Calculated values of electron affinity, minimum direct gap and ionisation energy are given below for 11 films that contain indium. All were obtained with PBE using SIESTA. All crystal structures had first been relaxed with r2SCAN before the values were calculated.

```
crystal          crystal structure   film  electron affinity (eV)  minimum direct gap (eV)  ionisation energy (eV)
GaInBiAs(11-20)                R3m  8.8 Å                    3.66                    0.653                    4.31
AlGaIn4As6(010)                 Cm  6.3 Å                    4.25                    0.800                    4.81
AlIn2SbAs2(010)               Imm2  8.6 Å                    3.74                    0.829                    4.55
Sc4InN5(110)                I4/mmm  9.1 Å                    2.75                    0.864                    3.62
YSc2In2N5(010)                Imm2  9.2 Å                    2.69                    1.025                    3.71
ScIn2N3(100)                Cmc2_1  5.3 Å                    4.13                    1.069                    4.97
In3AsP2(100)                  Imm2  8.4 Å                    3.69                    1.303                    5.00
Sc2InN3(010)                  Immm  9.2 Å                    2.63                    1.354                    3.83
InCuSeS(010)                    Cc  4.0 Å                    3.68                    1.642                    5.32
InP(11-20)                wurtzite  8.4 Å                    3.65                    1.667                    5.31
AlInP2(11-20)                  R3m  4.0 Å                    3.50                    2.243                    5.66
```

Of all entries, the minimum direct gap is largest for AlInP2(11-20) (2.243 eV) and smallest for GaInBiAs(11-20) (0.653 eV). Crystals with a higher ionisation energy tend to have a larger minimum direct gap as well. This tendency is not followed by GaInBiAs(11-20) and Sc4InN5(110). Although GaInBiAs(11-20) has the higher ionisation energy (4.31 eV against 3.62 eV), its minimum direct gap is smaller (0.653 eV against 0.864 eV). The tendency is likewise not followed by AlGaIn4As6(010) and YSc2In2N5(010). The higher ionisation energy is found for AlGaIn4As6(010) (4.81 eV, compared with 3.71 eV for YSc2In2N5(010)), while the minimum direct gap of AlGaIn4As6(010), 0.800 eV, is smaller than that of YSc2In2N5(010), 1.025 eV. A mean minimum direct gap of 1.738 eV is found for the 3 crystals that contain phosphorus, compared with 1.030 eV for the remainder.